**Change in volume per atom and maximum atomic spin moment for a set of germanium-doped crystals**

This table covers 11 germanium-doped crystals. The change in volume per atom and maximum atomic spin moment shown for each were calculated with r2SCAN, with VASP as the code.

\begin{tabular}{lrrrr}
\hline
crystal & crystal structure & defect & change in volume (\%) & max. spin moment of an atom (μB) \\
\hline
AlGaB4N6 & Pm & Ge-doped, cell of 24 atoms & 6.304 & 0.1 \\
Al2GaB3N6 & P3m1 & Ge-doped, cell of 48 atoms & 3.133 & 0.1 \\
AlAgS2 & I-42d & Ge-doped, cell of 32 atoms & 1.307 & 0.2 \\
PtS & P4\_2/mmc & Ge-doped, cell of 32 atoms & 0.724 & 0.2 \\
Na3AsSe3 & R3c & Ge-doped, cell of 28 atoms & 0.448 & 0.2 \\
Al5BN6 & R3 & Ge-doped, cell of 48 atoms & 3.384 & 0.2 \\
Mg2InSbN4 & Pmn2\_1 & Ge-doped, cell of 32 atoms & -1.486 & 0.3 \\
ScAl2BiO6 & R3 & Ge-doped, cell of 40 atoms & -1.199 & 0.3 \\
LuAl2BiO6 & R3 & Ge-doped, cell of 40 atoms & -0.770 & 0.3 \\
Al2O3 & C2/m & Ge-doped, cell of 30 atoms & 2.990 & 0.4 \\
Na3BiO4 & P2/c & Ge-doped, cell of 32 atoms & -2.607 & 0.4 \\
\hline
\end{tabular}

The change in volume per atom is largest for Ge-doped AlGaB4N6 (6.304 %) and smallest for Ge-doped Na3BiO4 (−2.607 %). On the whole, the maximum atomic spin moment goes down as the change in volume per atom goes up: where the change in volume per atom is larger, the maximum atomic spin moment is mostly smaller.

The trend does not hold for Ge-doped Al2O3 and Ge-doped Na3AsSe3. The change in volume per atom is 2.990 % for Ge-doped Al2O3 and 0.448 % for Ge-doped Na3AsSe3, while the maximum atomic spin moment is 0.4 μB for Ge-doped Al2O3, which is larger than the 0.2 μB of Ge-doped Na3AsSe3. On average, the change in volume per atom is 4.274 % for the 3 crystals that contain boron and −0.074 % for all others.